### Crystals of two elements: densities of states near the Fermi level

The table lists the densities of states near the Fermi level of 7 crystals of two elements, as calculated with revPBE+D3(BJ) in CP2K. The calculations were performed on structures previously relaxed at the PBE level. Mean atomic masses are obtained from the formulas alone and were not calculated.

```
crystal    structure  DOS within 0.2 eV of the Fermi level (states/eV per atom)  mean atomic mass (u)
SiSn             R3m                                                       0.11                  73.4
Mg3Cd       P6_3/mmc                                                       0.27                  46.3
Ag3Sn           Pmmn                                                       0.29                 110.6
GaSe       NiAs type                                                       0.30                  74.3
Al2Ga           C2/m                                                       0.39                  41.2
CuO         P4_2/mmc                                                       0.55                  39.8
AgSe     zinc blende                                                       0.95                  93.4
```

The density of states near the Fermi level and the mean atomic mass do not appear to be related in any clear way here. The highest density of states near the Fermi level in the table is found for AgSe (0.95 states/eV per atom), the lowest for SiSn (0.11 states/eV per atom).